Calculated band gaps for crystals of space group R3m that contain selenium

We calculate the band gaps of 6 crystals of space group R3m that contain selenium with WC, running Quantum ESPRESSO, and collect the results in this table. All structures use geometries that PBE relaxed beforehand. The mean atomic mass does not come from the calculations. It follows directly from the formula.

\begin{tabular}{lrr}
\hline
crystal & mean atomic mass (u) & band gap (eV) \\
\hline
CdHgTeSe & 129.9 & 0.000 \\
Pb7SeS6 & 123.0 & 0.898 \\
ZnHgTeSe & 118.1 & 0.000 \\
Cd7SeS6 & 75.6 & 0.538 \\
Zn5SeS4 & 53.4 & 1.277 \\
Mg5SeS4 & 32.9 & 2.482 \\
\hline
\end{tabular}

A larger band gap generally goes with a lower mean atomic mass in this table. Pb7SeS6 and ZnHgTeSe run against this tendency: Pb7SeS6 has the larger band gap (0.898 eV against 0.000 eV), yet its mean atomic mass is higher (123.0 u against 118.1 u).